**Computed linear thermal expansion coefficient at 300 K, c-axis Drude plasma energy and transverse speed of sound across crystals that contain lanthanum**

Using VASP with PBEsol, we computed the linear thermal expansion coefficient at 300 K, c-axis Drude plasma energy and transverse speed of sound for a set of 10 crystals that contain lanthanum, listed in the table that follows.

\begin{tabular}{lrrr}
\hline
crystal & linear thermal expansion at 300 K (×10⁻⁶/K) & c-axis Drude plasma energy (eV) & transverse speed of sound (km/s) \\
\hline
LaRu2As2 (I4/mmm) & 16.4 & 5.240 & 2.6 \\
LaCu5 (P6/mmm) & 14.1 & 6.463 & 2.1 \\
LaNi2P2 (I4/mmm) & 14.0 & 4.435 & 3.5 \\
LaGa2 (P6/mmm) & 11.9 & 3.375 & 2.9 \\
LaCu2 (P6/mmm) & 10.7 & 4.303 & 1.7 \\
LaCo2Si2 (I4/mmm) & 8.8 & 5.161 & 3.4 \\
LaFe2P2 (I4/mmm) & 7.8 & 4.914 & 3.5 \\
LaNi2B2C (I4/mmm) & 7.6 & 3.962 & 3.2 \\
LaRu2P2 (I4/mmm) & 7.4 & 5.702 & 3.1 \\
LaIr2Si2 (I4/mmm) & 7.1 & 5.129 & 3.1 \\
\hline
\end{tabular}

In this table, the transverse speed of sound and the c-axis Drude plasma energy show no clear relation to each other.